All values below are calculated results, not measurements: elastic constant C44, Young's modulus, formation energy and longitudinal speed of sound of 6 crystals that contain nitrogen, obtained with PBEsol using VASP.

| crystal | C44 (GPa) | Young's modulus (GPa) | formation energy (eV/atom) | longitudinal speed of sound (km/s) |
|---|---|---|---|---|
| NbMo3N4 (P-6m2) | 252 | 582 | -0.808 | 8.69 |
| Sr2ZnN2 (I4/mmm) | 22 | 96 | -0.660 | 5.05 |
| BaLi4N2 (I4_1/amd) | 10 | 56 | -0.458 | 5.10 |
| HfW5N6 (P-6m2) | 102 | 371 | -0.373 | 5.89 |
| Ga2SbAsN2 (P3m1) | 44 | 93 | 0.172 | 4.82 |
| Au3N (ReO3 type) | 10 | 66 | 0.841 | 3.39 |

In most cases, the crystal with the higher formation energy has the lower longitudinal speed of sound. Compare HfW5N6 with Sr2ZnN2: formation energy -0.373 eV/atom against -0.660 eV/atom, so HfW5N6 has the higher formation energy. Its longitudinal speed of sound, 5.89 km/s, is still higher than the 5.05 km/s of Sr2ZnN2.